# Calculated elastic constant C11, bulk modulus, static permittivity and elastic constant C44 for crystals that contain bromine

The unnamed code was used to calculate elastic constant C11, bulk modulus, static permittivity and elastic constant C44 at the r2SCAN level for 8 crystals that contain bromine, and the table reports the values obtained.

| crystal | C11 (GPa) | bulk modulus (GPa) | static relative permittivity | C44 (GPa) |
|---|---|---|---|---|
| AgBr (rock salt) | 66.31 | 45.45 | 12.36 | 7.50 |
| Ag3Br2Cl (P-3m1) | 59.54 | 46.96 | 11.99 | 12.36 |
| Na3CuBr4 (P-43m) | 22.71 | 20.16 | 4.32 | 4.27 |
| Cd3Br4F2 (I4/mmm) | 47.42 | 31.31 | 13.48 | 3.79 |
| K4BrCl3 (R-3m) | 30.85 | 18.26 | 4.78 | 14.87 |
| LiCuIBr (P3m1) | 46.63 | 27.62 | 5.91 | 6.86 |
| Ag3IBr2 (P-3m1) | 57.61 | 42.86 | 14.14 | 12.52 |
| CsBa2AsBr2 (P-6m2) | 36.56 | 22.00 | 10.61 | 11.66 |

Of all entries, Ag3IBr2 has the highest static permittivity, 14.14, and Na3CuBr4 the lowest, 4.32. On the whole, elastic constant C11 follows static permittivity. Entries with a higher static permittivity mostly show a higher elastic constant C11. The tendency does not hold for Cd3Br4F2 compared with Ag3Br2Cl. Although the static permittivity of Cd3Br4F2 is higher (13.48 against 11.99), its elastic constant C11, 47.42 GPa, is lower than the 59.54 GPa of Ag3Br2Cl. Ag3IBr2 and AgBr also run counter to the tendency. Of the two, Ag3IBr2 has the higher static permittivity (14.14 versus 12.36), while its elastic constant C11 is lower (57.61 GPa versus 66.31 GPa). Splitting the table into the 3 crystals that contain silver and the remainder gives mean static permittivities of 12.83 and 7.82, respectively.